Maximum shift of a host atom, gap between filled and empty levels and outward shift of the neighbours calculated for point defects in crystals that contain nitrogen

The table lists the maximum shift of a host atom, gap between filled and empty levels and outward shift of the neighbours of 10 point defects in crystals that contain nitrogen, as calculated with r2SCAN in VASP 6.6.1.

| crystal | crystal structure | defect | max. shift of a host atom (Å) | gap between filled and empty levels (eV) | mean outward shift of neighbours (Å) |
|---|---|---|---|---|---|
| SiGeN2O | Cc | N vacancy (next to 2 Ge and 1 Si), cell of 29 atoms | 0.32 | 0.98 | -0.1 |
| AlIn3N4 | Pm | Al-on-In antisite (site 2 of 3), cell of 32 atoms | 0.23 | 0.95 | -0.2 |
| Si3Ge3N8 | P-6 | N-on-Ge antisite, cell of 28 atoms | 0.34 | 0.79 | -0.2 |
| ScAl2Ga3N6 | Cm | Ga vacancy (site 3 of 3), cell of 35 atoms | 0.25 | 0.73 | 0.2 |
| Zn4Si3GeN8 | P1 | N vacancy (site 2 of 8), cell of 31 atoms | 0.17 | 0.64 | -0.1 |
| Al2GaIn3N6 | Cm | In vacancy (site 3 of 3), cell of 23 atoms | 0.19 | 0.44 | 0.1 |
| Al2InN3 | P3m1 | N vacancy (site 2 of 6), cell of 35 atoms | 0.12 | 0.00 | 0.1 |
| ScInN2 | C2/m | N vacancy (next to 4 In and 2 Sc), cell of 23 atoms | 0.15 | 0.00 | 0.0 |
| Cu3N | ReO3 type | Cu vacancy, cell of 31 atoms | 0.07 | 0.00 | 0.0 |
| YSc2N3 | P2/m | N vacancy (site 3 of 4), cell of 23 atoms | 0.12 | 0.00 | 0.1 |

Where the gap between filled and empty levels is larger, the maximum shift of a host atom is, as a rule, larger too. Against this trend, the maximum shift of a host atom of the N vacancy in SiGeN2O (0.32 Å) is smaller than that of the N-on-Ge antisite in Si3Ge3N8 (0.34 Å), even though the gap between filled and empty levels of the N vacancy in SiGeN2O (0.98 eV) is larger than that of the N-on-Ge antisite in Si3Ge3N8 (0.79 eV). The mean gap between filled and empty levels amounts to 0.80 eV among the 3 crystals that contain germanium and to 0.30 eV among the rest.